Using UPET with PET-OMAD-S+D3(BJ), I calculated the elastic constant C12, minimum optical phonon frequency and elastic constant C13 of 17 crystals of three elements, and these are the values.

```json
[
  {"crystal": "ZrSi5C6", "structure": "P31m", "C12 (GPa)": 152.14, "min. optical phonon at Γ (cm⁻¹)": 181.6, "C13 (GPa)": 97.5},
  {"crystal": "ZnSiN2", "structure": "R-3m", "C12 (GPa)": 146.09, "min. optical phonon at Γ (cm⁻¹)": 105.3, "C13 (GPa)": 113.1},
  {"crystal": "ZnSiN2", "structure": "P3m1", "C12 (GPa)": 129.29, "min. optical phonon at Γ (cm⁻¹)": 172.8, "C13 (GPa)": 98.7},
  {"crystal": "TiSiC2", "structure": "P6_3mc", "C12 (GPa)": 110.62, "min. optical phonon at Γ (cm⁻¹)": 100.7, "C13 (GPa)": 129.2},
  {"crystal": "SiSnC2", "structure": "P6_3mc", "C12 (GPa)": 108.76, "min. optical phonon at Γ (cm⁻¹)": 76.3, "C13 (GPa)": 71.2},
  {"crystal": "MgSnN2", "structure": "I-42d", "C12 (GPa)": 107.19, "min. optical phonon at Γ (cm⁻¹)": 158.8, "C13 (GPa)": 112.7},
  {"crystal": "ScInN2", "structure": "P4/mmm", "C12 (GPa)": 88.44, "min. optical phonon at Γ (cm⁻¹)": 165.6, "C13 (GPa)": 123.2},
  {"crystal": "Zn2NCl", "structure": "P3m1", "C12 (GPa)": 83.24, "min. optical phonon at Γ (cm⁻¹)": 56.4, "C13 (GPa)": 18.6},
  {"crystal": "Zr3Ge3N8", "structure": "P-6", "C12 (GPa)": 67.00, "min. optical phonon at Γ (cm⁻¹)": -161.1, "C13 (GPa)": 35.7},
  {"crystal": "Al2AsP", "structure": "P3m1", "C12 (GPa)": 66.22, "min. optical phonon at Γ (cm⁻¹)": 74.4, "C13 (GPa)": 44.1},
  {"crystal": "SrNiO3", "structure": "P6_3mc", "C12 (GPa)": 59.40, "min. optical phonon at Γ (cm⁻¹)": 68.6, "C13 (GPa)": 24.3},
  {"crystal": "Ga2AsP", "structure": "P3m1", "C12 (GPa)": 58.47, "min. optical phonon at Γ (cm⁻¹)": 56.6, "C13 (GPa)": 35.6},
  {"crystal": "GaAlSb2", "structure": "I-42d", "C12 (GPa)": 42.54, "min. optical phonon at Γ (cm⁻¹)": 55.7, "C13 (GPa)": 42.5},
  {"crystal": "Mg5TeSe4", "structure": "I4/m", "C12 (GPa)": 35.87, "min. optical phonon at Γ (cm⁻¹)": 74.5, "C13 (GPa)": 29.6},
  {"crystal": "Al2SeS", "structure": "P6_3mc", "C12 (GPa)": 31.18, "min. optical phonon at Γ (cm⁻¹)": 30.2, "C13 (GPa)": 14.8},
  {"crystal": "ScSbSe3", "structure": "R3m", "C12 (GPa)": 20.47, "min. optical phonon at Γ (cm⁻¹)": 56.9, "C13 (GPa)": 30.0},
  {"crystal": "SnPbSb2", "structure": "R3m", "C12 (GPa)": 19.52, "min. optical phonon at Γ (cm⁻¹)": 16.6, "C13 (GPa)": 16.5}
]
```

The highest minimum optical phonon frequency I found is that of ZrSi5C6 (181.6 cm⁻¹). The lowest minimum optical phonon frequency is that of Zr3Ge3N8 (−161.1 cm⁻¹). As a tendency, I see a higher elastic constant C13 in the crystals whose minimum optical phonon frequency is higher. This does not hold for ZrSi5C6 and TiSiC2. With 181.6 cm⁻¹ against 100.7 cm⁻¹, ZrSi5C6 has the higher minimum optical phonon frequency, yet its elastic constant C13 is lower: 97.5 GPa against 129.2 GPa. Split by whether they contain silicon, the crystals give mean minimum optical phonon frequencies of 127.3 cm⁻¹ (the 5 that do) and 54.4 cm⁻¹ (the rest).

In the table, a negative phonon frequency stands for an imaginary one. Where one appears, the structure is not stable in this form.